Computed mean nearest-neighbour distance and surface energy of films with (11-20) faces

Here are mean nearest-neighbour distance and surface energy for 12 films with (11-20) faces. The calculations used PET-OMAD-S and were carried out in UPET.

| crystal | crystal structure | film | mean nearest-neighbour distance (Å) | surface energy (J/m²) |
|---|---|---|---|---|
| Nb2CN(11-20) | R-3m | 7.9 Å | 2.1182 | 2.87 |
| Pb3TeSeS(11-20) | P3m1 | 4.4 Å | 2.7971 | 0.25 |
| TiCrC2(11-20) | R-3m | 8.8 Å | 1.9750 | 2.93 |
| LiGaSe2(11-20) | R3m | 6.1 Å | 2.3478 | 0.31 |
| PdPtSbI(11-20) | P3m1 | 6.3 Å | 2.6622 | 0.43 |
| AlB3As2P2(11-20) | R3m | 3.4 Å | 1.9529 | 0.91 |
| BN(11-20) | wurtzite | 5.1 Å | 1.4633 | 2.41 |
| SnPb4Te4Se(11-20) | R3m | 4.6 Å | 2.9397 | 0.24 |
| MgZn3O4(11-20) | R-3m | 7.6 Å | 2.0367 | 1.75 |
| SrAl2Si2(11-20) | P-3m1 | 6.3 Å | 2.6049 | 0.90 |
| Ga3AlAs4(11-20) | P3m1 | 4.0 Å | 2.4054 | 0.57 |
| SrMgCuSb2(11-20) | P3m1 | 8.9 Å | 2.7557 | 0.50 |

A higher surface energy tends to go with a smaller mean nearest-neighbour distance. Nb2CN(11-20) and AlB3As2P2(11-20) run against this tendency. The surface energy of Nb2CN(11-20) is higher, at 2.87 J/m² against 0.91 J/m². Yet its mean nearest-neighbour distance is larger, at 2.1182 Å against 1.9529 Å. TiCrC2(11-20) and BN(11-20) likewise break the pattern. The surface energy is higher for TiCrC2(11-20) (2.93 J/m²) than for BN(11-20) (2.41 J/m²). The mean nearest-neighbour distance of TiCrC2(11-20) (1.9750 Å) is still larger than that of BN(11-20) (1.4633 Å). Compare AlB3As2P2(11-20) with SrAl2Si2(11-20). Their surface energies nearly match, at 0.91 J/m² and 0.90 J/m². Their mean nearest-neighbour distances do not, at 1.9529 Å and 2.6049 Å.